We take 8 crystals of space group Cm and compare their density and volume per atom, calculated with MACE-MPA-0 using MACE 0.3.16. Mean atomic mass is read off the composition, so it is not a result of the runs.

| crystal | mean atomic mass (u) | density (g/cm³) | volume per atom (Å³) |
|---|---|---|---|
| Mg2Zn3CdO6 | 37.8 | 4.8 | 13.00 |
| TaNb3As2P2 | 83.9 | 8.5 | 16.46 |
| Fe4Ni3PdB8 | 37.0 | 7.5 | 8.24 |
| Al2Ni3Sb2 | 67.7 | 6.9 | 16.21 |
| In6Sb3As2P | 102.9 | 6.4 | 26.86 |
| Fe2Co3Ni6Ru | 61.8 | 9.0 | 11.37 |
| HfTiV2Si8 | 46.1 | 5.4 | 14.09 |
| Ge2Bi2S5 | 80.4 | 5.1 | 26.05 |

Looking at volume per atom, the range runs from 8.24 Å³ for Fe4Ni3PdB8 up to 26.86 Å³ for In6Sb3As2P. As the volume per atom goes up, the mean atomic mass mostly goes up with it. The trend fails for Mg2Zn3CdO6 and Fe2Co3Ni6Ru. Mg2Zn3CdO6 leads in volume per atom, 13.00 Å³ to 11.37 Å³, and yet its mean atomic mass of 37.8 u is lower than the 61.8 u of Fe2Co3Ni6Ru. For the 3 crystals that contain nickel, the mean volume per atom comes to 11.94 Å³. The others average 19.29 Å³.